# Ionisation energy, minimum direct gap and electron affinity of films that contain germanium

Here we give the ionisation energy, minimum direct gap and electron affinity of 17 films that contain germanium. The values come from HSE06 calculations in the unnamed code. We did not relax the structures again. They had been relaxed with PBEsol before.

```
crystal             crystal structure                               film  ionisation energy (eV)  minimum direct gap (eV)  electron affinity (eV)
Ti2Ni2SiGe(110)                     –             8 Å, Si at the surface                     4.1                      0.4                   3.706
TiPtGe(110)              half-Heusler                             10.5 Å                     4.5                      0.5                   4.083
ZnBeGeSnP4(100)                   I-4                             13.5 Å                     5.2                      0.7                   4.712
Ge3F(111)                           –   10 Å, H-capped, F at the surface                     7.7                      0.9                   6.728
Ge3Br(111)                          –  10 Å, H-capped, Br at the surface                     5.9                      1.0                   4.909
Ge3Cl(111)                          –  10 Å, H-capped, Cl at the surface                     6.4                      1.0                   5.365
GeSn2N4(010)                   P2_1/m                              8.3 Å                     6.3                      1.1                   5.175
ScGe2SbTe5(010)                    Cm                             11.9 Å                     4.9                      1.2                   3.770
Hg5Ge3Pb2S5(11-20)                  –             9 Å, Pb at the surface                     4.3                      1.3                   3.382
Si2Ge(11-20)                     P3m1                    5.8 Å, H-capped                     5.2                      2.2                   3.028
ZnCd3Ge4N8(010)                     –            14 Å, Zn at the surface                     6.8                      2.3                   4.595
CdGeN2(010)                         –            14 Å, Cd at the surface                     6.5                      2.3                   4.286
MgCd3Ge4N8(010)                     –            14 Å, Mg at the surface                     6.2                      2.3                   3.929
GeTe2O6(010)                   P2_1/c                             13.8 Å                     7.7                      3.9                   3.787
LiGeBO4(100)                      I-4                              6.8 Å                     7.0                      4.3                   2.671
ZrGe2O6(10-11)                      –             12 Å, O at the surface                     8.3                      5.0                   3.301
GeO2(0001)                     P3_121                             13.3 Å                     9.7                      5.3                   4.490
```

The minimum direct gap and the ionisation energy tend to rise together. A larger minimum direct gap usually comes with a higher ionisation energy. Among the departures from this tendency is MgCd3Ge4N8(010). Its minimum direct gap of 2.3 eV exceeds the 0.9 eV of Ge3F(111), whereas its ionisation energy (6.2 eV) is lower than the 7.7 eV found for Ge3F(111). GeO2(0001) has the largest minimum direct gap in the table, 5.3 eV. Ti2Ni2SiGe(110) has the smallest, 0.4 eV. The mean minimum direct gap is 4.6 eV for the 4 crystals that contain oxygen, and 1.3 eV for the rest.